Calculated densities of states near the Fermi level of crystals that contain silicon

For 8 crystals that contain silicon, we calculated the densities of states near the Fermi level with TPSS, using VASP, and the results are collected in the table below. Before these calculations, the structures had been relaxed with PBEsol. The column for mean atomic mass is derived from each formula and does not depend on the calculations.

<table>
<tr><th>crystal</th><th>structure</th><th>DOS within 0.2 eV of the Fermi level (states/eV per atom)</th><th>mean atomic mass (u)</th></tr>
<tr><td>Co2AgPd2Si5</td><td>P4mm</td><td>0.500</td><td>57.90</td></tr>
<tr><td>ZrTi3Si4</td><td>Pmm2</td><td>0.483</td><td>43.40</td></tr>
<tr><td>FePt3Si4</td><td>R3</td><td>0.433</td><td>94.18</td></tr>
<tr><td>Ga4SiPb</td><td>R3m</td><td>0.419</td><td>85.70</td></tr>
<tr><td>CoNiSiGe</td><td>Pmn2_1</td><td>0.332</td><td>54.59</td></tr>
<tr><td>Si4Ge5Pb</td><td>R3m</td><td>0.126</td><td>68.27</td></tr>
<tr><td>Si7Sn</td><td>P3m1</td><td>0.088</td><td>39.41</td></tr>
<tr><td>SiGeSn2</td><td>Pmm2</td><td>0.053</td><td>84.53</td></tr>
</table>

Within this table, the mean atomic mass and the density of states near the Fermi level show no clear relation to each other. The highest density of states near the Fermi level in the table belongs to Co2AgPd2Si5 (0.500 states/eV per atom), and the lowest belongs to SiGeSn2 (0.053 states/eV per atom). The mean density of states near the Fermi level is 0.170 states/eV per atom among the 3 crystals that contain germanium and 0.385 states/eV per atom among the rest.